For 7 crystals of space group Imm2 that contain oxygen, the volume per atom, formation energy and band gap were calculated with optB88-vdW, using SIESTA, and are collected in the table below. The mean atomic mass is not a result of the calculations. It follows directly from the chemical formula.

```
crystal       volume per atom (Å³)  formation energy (eV/atom)  band gap (eV)  mean atomic mass (u)
Mg2Cu3O5                     11.91                     −1.5055          0.000                 31.92
Mg2Zn3O5                     12.24                     −2.2171          1.600                 32.47
Sn2Pb4P2O13                  13.08                     −1.5907          0.726                 63.63
Mg2Cd3O5                     14.86                     −1.9116          0.575                 46.58
Ta2Sn2Pb4O13                 14.88                     −2.1354          1.425                 77.91
Sn2Pb4Sb2O13                 15.11                     −1.5207          1.241                 72.27
Sn2Pb4Bi2O13                 16.06                     −1.3336          0.702                 80.58
```

The band gap ranges from 0.000 eV for Mg2Cu3O5 to 1.600 eV for Mg2Zn3O5. Crystals with a higher formation energy tend to have a smaller band gap, though not without exception. The trend does not hold for Sn2Pb4Sb2O13 and Mg2Cd3O5. Although Sn2Pb4Sb2O13 has the higher formation energy, −1.5207 eV/atom compared with −1.9116 eV/atom, its band gap of 1.241 eV is larger than that of Mg2Cd3O5, 0.575 eV.